**Poisson's ratio, Fermi velocity and elastic constant C44 of crystals that contain carbon**

VASP was used to calculate Poisson's ratio, Fermi velocity and elastic constant C44 at the r2SCAN level for 7 crystals that contain carbon, and the table reports the values obtained.

\begin{tabular}{lrrrr}
\hline
crystal & structure & Poisson's ratio & mean Fermi velocity (×10⁵ m/s) & C44 (GPa) \\
\hline
Zr2BC & P4/mmm & 0.235 & 7.032 & 109 \\
VC & rock salt & 0.213 & 4.868 & 213 \\
ZrMoC2 & P4/mmm & 0.227 & 6.507 & 171 \\
Zr2PC & P4/mmm & 0.221 & 7.494 & 93 \\
InC & rock salt & 0.304 & 7.990 & 59 \\
HfWC & P3m1 & 0.282 & 2.325 & 125 \\
SnC & rock salt & 0.206 & 6.508 & 133 \\
\hline
\end{tabular}

Crystals with a higher Fermi velocity mostly have a lower elastic constant C44. The tendency does not hold for ZrMoC2 compared with HfWC. Although the Fermi velocity of ZrMoC2 is higher (6.507 ×10⁵ m/s against 2.325 ×10⁵ m/s), its elastic constant C44, 171 GPa, is higher than the 125 GPa of HfWC. The largest value of Fermi velocity is found for InC, the smallest for HfWC. The two values are 7.990 ×10⁵ m/s and 2.325 ×10⁵ m/s.